The table lists the work function and density of states near the Fermi level of 15 films that contain silicon, calculated with PBE in SIESTA. The calculations were performed on structures relaxed beforehand with PBEsol.

```
crystal          crystal structure    film  work function (eV)  DOS within 0.2 eV of the Fermi level (states/eV per atom)
Y2Sc2Si3(11-20)              P-6m2   9.4 Å                3.25                                                      0.748
ZrTiSi4(110)                  F222   4.3 Å                3.29                                                      0.410
Sc2Pt3Si2(010)                Pbam  13.0 Å                3.37                                                      0.380
ZrTiSiGe(010)               P2_1/m   7.4 Å                3.45                                                      0.634
LaCu2Si2(100)               I4/mmm   4.1 Å                3.53                                                      0.409
TaSiC2(11-20)               P6_3mc   4.8 Å                3.99                                                      0.294
Ni2SiGe(010)                Pmc2_1  11.2 Å                4.10                                                      0.498
Pd2SiGe(010)                Pmc2_1  12.3 Å                4.12                                                      0.458
ScVSi2Ge2(010)                Amm2   7.3 Å                4.15                                                      0.771
VSiC2(11-20)                   R3m   9.3 Å                4.29                                                      0.431
VCo2NiSi2(010)              P2_1/m   5.3 Å                4.55                                                      1.000
TiSiGe(100)                   Fdd2   4.9 Å                4.56                                                      0.473
NiSi2(110)                fluorite   9.5 Å                4.67                                                      0.315
CoSi2(110)                fluorite   9.4 Å                4.72                                                      0.559
CoCuSi4(11-20)                R-3m   5.8 Å                4.84                                                      0.521
```

Density of states near the Fermi level and work function do not appear to be related in any clear way here. With 1.000 states/eV per atom, VCo2NiSi2(010) has the highest density of states near the Fermi level of all entries, whereas the density of states near the Fermi level of TaSiC2(11-20), 0.294 states/eV per atom, is the lowest.